## Change in volume per atom and distance to the site's neighbours for a set of point defects in crystals that contain zirconium

For this part of the work we calculated the change in volume per atom and distance to the site's neighbours of 14 point defects in crystals that contain zirconium, using LDA as implemented in CP2K 2026.2, and the results are collected in the table below.

```
crystal     crystal structure                                             defect  change in volume (%)  mean distance to neighbours (Å)
Zr2V3Fe                  R-3m                                             25% Sc                  −0.5                           2.9670
Zr2Te3Se                 P3m1  8.33% I, −0.5% biaxial strain in the (0001) plane                   0.6                           2.9669
Zr5Ge3               P6_3/mcm                                           16.7% Ga                   0.4                           2.9176
ZrMo3Te8                   Pm                         Bi-doped, cell of 24 atoms                   0.5                           2.9021
ZrNi2             cubic Laves                                             25% Sc                  −0.8                           2.8380
Zr2CuSb3                P-4m2                         Ge-doped, cell of 24 atoms                  −1.3                           2.7579
ZrTi3Si3Ge                 Pm  16.7% Sb, +2.4% biaxial strain in the (001) plane                   2.2                           2.7468
Zr2SeS3                  P3m1                                           16.7% As                  −0.3                           2.7172
Zr2Ni                  I4/mcm    25% Cu, +1.2% biaxial strain in the (001) plane                   0.3                           2.6953
ZrSe2               CdI2 type                                           11.1% Ga                  −1.1                           2.6117
ZrTiO4                 Pmc2_1                                            12.5% P                  −9.6                           2.5941
Zr3Ni3Sb4               I-43d                                           12.5% Sn                   0.1                           2.4976
ZrO2                 P4_2/nmc                          Y-doped, cell of 24 atoms                   1.9                           2.2540
Zr4Ti4N5                P-4m2                                              20% C                   1.2                           2.1855
```

No consistent trend links the distance to the site's neighbours to the change in volume per atom across these crystals. Of all the entries, Zr2V3Fe with 25% Sc shows the largest distance to the site's neighbours, namely 2.9670 Å, and Zr4Ti4N5 with 20% C the smallest, namely 2.1855 Å.